Below you will find 11 crystals that contain silicon. Their minimum direct gaps were computed with PBE in ABINIT 10.8.3. All structures used here were first relaxed with r2SCAN. Unlike the other columns, the mean atomic mass is taken from the formula and not from the calculations.

```
crystal      structure  minimum direct gap (eV)  mean atomic mass (u)
SiO2             I-42d                    5.891                    20
SiC        zinc blende                    4.574                    20
Si2GeO6           C2/c                    3.926                    25
Mg2SiGeN4           Pc                    3.753                    26
TiSi2O6           C2/c                    3.494                    22
Si2SnO6           C2/c                    3.442                    30
SiC             P6_3mc                    3.370                    20
SiC               P3m1                    2.922                    20
HfTi2SiO8         Pmmm                    1.316                    36
Si3Ge             Pmma                    0.629                    39
SiGe          wurtzite                    0.451                    50
```

The largest minimum direct gap in the table belongs to SiO2 (5.891 eV). The smallest minimum direct gap belongs to SiGe (0.451 eV). If you compare pairs of crystals, the one with the larger minimum direct gap mostly has the lower mean atomic mass. An example that breaks the pattern: Mg2SiGeN4 (minimum direct gap 3.753 eV, mean atomic mass 26 u) and SiC (P3m1) (minimum direct gap 2.922 eV, mean atomic mass 20 u). Although the minimum direct gap of Mg2SiGeN4 is larger, its mean atomic mass is higher.